Each row of the table is one of 7 crystals of space group C2 that contain platinum. The columns hold lattice parameter b and volume per atom, and these were computed in SevenNet with SevenNet-0.

| crystal | b (Å) | volume per atom (Å³) |
|---|---|---|
| AgAu2Pt3 | 8.577 | 16.8 |
| Al8Cu3Pt | 5.968 | 15.2 |
| Pd3Pt5Mo4 | 8.382 | 15.4 |
| Ni2Pt2RhRu | 7.985 | 13.6 |
| CuPt | 5.457 | 14.0 |
| Pd5Pt3Mo4 | 8.355 | 15.3 |
| Pd7PtMo4 | 8.309 | 15.3 |

- Most crystals with a larger volume per atom also have a larger lattice parameter b. This is a tendency, not a strict rule.
- The tendency does not hold everywhere. Take Al8Cu3Pt and Ni2Pt2RhRu. The volume per atom of Al8Cu3Pt is 15.2 Å³ and that of Ni2Pt2RhRu is 13.6 Å³, so Al8Cu3Pt has the larger volume per atom. Even so, the lattice parameter b of Al8Cu3Pt is smaller than that of Ni2Pt2RhRu, 5.968 Å compared with 7.985 Å.
- Averaged over the 3 crystals that contain molybdenum, the lattice parameter b is 8.349 Å. Averaged over all other crystals, it is 6.997 Å.
- Al8Cu3Pt and Pd5Pt3Mo4 have nearly the same volume per atom, 15.2 Å³ and 15.3 Å³. Their values of lattice parameter b, however, differ clearly: 5.968 Å against 8.355 Å.